Computed band gap, formation energy, Poisson's ratio and effective electron mass for crystals of four elements

The table lists the band gap, formation energy, Poisson's ratio and effective electron mass of 8 crystals of four elements, calculated with rev-vdW-DF2 in CP2K.

```
crystal	band gap (eV)	formation energy (eV/atom)	Poisson's ratio	electron mass (mₑ)
ScGeBiTe4 (R3m)	0.72	-0.5590	0.241	0.507
Ge2Sn2TeSe3 (Pm)	0.36	-0.3026	0.251	0.280
K3BaSe2I (P4/mmm)	0.59	-1.4277	0.275	0.292
Rb2Sr2I3Cl3 (Pmmm)	3.34	-2.1336	0.303	0.381
ScSbTeSe2 (R3m)	0.52	-0.9446	0.239	0.752
YAl2InN4 (P-42m)	1.22	-1.0529	0.335	0.215
LiCSN (R3m)	4.21	-0.4184	0.373	1.264
CsRbCd2Br6 (Fm-3m)	0.63	-1.4836	0.293	0.142
```

As a tendency, crystals with a higher Poisson's ratio also showed a larger band gap. One exception was K3BaSe2I: its Poisson's ratio was higher than that of ScGeBiTe4 (0.275 against 0.241), yet its band gap was smaller (0.59 eV against 0.72 eV).

The lowest Poisson's ratio in the table belonged to ScSbTeSe2 (0.239), the highest to LiCSN (0.373). The mean Poisson's ratio was 0.244 for the 3 crystals that contain tellurium, against 0.316 for the rest.